The table below lists the lattice parameter a and minimum direct gap of 13 crystals of space group P3m1 that contain sulfur. All values were calculated with rev-vdW-DF2 in VASP 6.6.1.

| crystal | a (Å) | minimum direct gap (eV) |
|---|---|---|
| BiSbS3 | 3.9666 | 0.56 |
| AlGe2BiS5 | 3.7692 | 0.75 |
| Mo4Te2Se3S3 | 3.3049 | 0.80 |
| Hf4SeS7 | 3.6300 | 1.31 |
| Zr2HfSe3S3 | 3.6987 | 1.17 |
| AlGe2SbS5 | 3.7370 | 0.74 |
| ZrPtSe2S2 | 3.6774 | 0.97 |
| GaInS2 | 3.7432 | 0.83 |
| HfSn3Se5S3 | 3.7685 | 0.85 |
| ZrSn4Se2S8 | 3.7146 | 1.00 |
| GaIn3S4 | 3.8173 | 0.65 |
| WMo2Se2S4 | 3.2151 | 0.95 |
| PtSn2SeS5 | 3.6752 | 1.19 |

A larger lattice parameter a usually goes together with a smaller minimum direct gap in this table. The tendency does not hold for ZrSn4Se2S8 and Mo4Te2Se3S3. Of the two, ZrSn4Se2S8 has the larger lattice parameter a, at 3.7146 Å compared with 3.3049 Å. Its minimum direct gap, however, is larger: 1.00 eV compared with 0.80 eV. The 8 crystals that contain selenium have a mean minimum direct gap of 1.03 eV. For the others, the mean is 0.71 eV.